The following table gathers calculated density and minimum direct gap for 17 crystals that contain magnesium. The calculations were performed in the unnamed code at the r2SCAN+rVV10 level.

| crystal | structure | density (g/cm³) | minimum direct gap (eV) |
|---|---|---|---|
| MgS | Cmcm | 2.343 | 3.82 |
| MgZrO3 | Imma | 4.612 | 3.67 |
| Mg4HfTiO8 | C2/m | 4.814 | 3.43 |
| MgZn4S5 | I-4m2 | 3.714 | 2.89 |
| MgSnO2 | P2_1/m | 4.637 | 2.65 |
| MgPbSeS | R3m | 5.239 | 2.62 |
| Li2MgNb2O7 | I4/mmm | 4.094 | 2.56 |
| MgCd5S6 | Cm | 4.384 | 1.87 |
| MgZnSn2O4 | P4mm | 5.630 | 1.72 |
| MgZn3O4 | P-4m2 | 5.046 | 1.67 |
| MgZn3O4 | P3m1 | 5.041 | 1.64 |
| Mg2Cd3Te5 | R3m | 4.983 | 1.61 |
| MgZn5Te3Se3 | P3m1 | 5.169 | 1.16 |
| MgHfN2 | I4_1/amd | 8.647 | 1.15 |
| MgZn2Sn3O6 | P3m1 | 5.333 | 1.08 |
| Mg4Bi2O | I4/mmm | 6.277 | 1.01 |
| MgGa2Se4 | R-3m | 4.738 | 0.79 |

A larger minimum direct gap tends to go with a lower density in this table. The tendency does not hold for MgZnSn2O4 and MgGa2Se4. Although the minimum direct gap of MgZnSn2O4 is larger (1.72 eV as against 0.79 eV), its density of 5.630 g/cm³ is higher than the 4.738 g/cm³ of MgGa2Se4. The tendency is also broken by Mg4HfTiO8 and Li2MgNb2O7. Of the two, Mg4HfTiO8 has the larger minimum direct gap, 3.43 eV as against 2.56 eV, while its density (4.814 g/cm³) is nonetheless higher than that of Li2MgNb2O7 (4.094 g/cm³). A similar minimum direct gap does not guarantee a similar density: MgZn5Te3Se3 (1.16 eV) and MgHfN2 (1.15 eV) have densities of 5.169 g/cm³ and 8.647 g/cm³ respectively. The extremes of density are found in MgHfN2 (8.647 g/cm³) and MgS (2.343 g/cm³).